For 8 crystals of space group Fm-3m that contain oxygen I computed the density of states near the Fermi level, maximum atomic spin moment and degree of spin polarisation near the Fermi level with r2SCAN in VASP 6.6.1. The table gives the results. The calculations start from structures previously relaxed with PBE.

```
crystal    DOS within 0.2 eV of the Fermi level (states/eV per atom)  max. spin moment of an atom (μB)  degree of spin polarisation (%)
Ba2TaRuO6                                                       0.34                             0.768                             99.9
La2CoSnO6                                                       0.60                             2.651                            100.0
Sr2MnCoO6                                                       0.45                             2.998                             46.6
TaRuPb2O6                                                       0.31                             0.802                             99.8
La2MnFeO6                                                       0.27                             3.621                             83.3
Ba2CdOsO6                                                       0.51                             1.409                            100.0
Y2MnFeO6                                                        0.23                             3.619                             98.5
Sc2MnFeO6                                                       0.31                             3.628                             80.1
```

Along Sc2MnFeO6 80.1 %, Y2MnFeO6 98.5 %, La2MnFeO6 83.3 %, one element goes down a group of the periodic table, and the degree of spin polarisation near the Fermi level rises at some steps and falls at others. Most crystals with a larger maximum atomic spin moment have a lower degree of spin polarisation near the Fermi level. La2CoSnO6 and TaRuPb2O6 go against this. La2CoSnO6 has the larger maximum atomic spin moment of the two (2.651 μB against 0.802 μB), but its degree of spin polarisation near the Fermi level of 100.0 % is higher than the 99.8 % of TaRuPb2O6.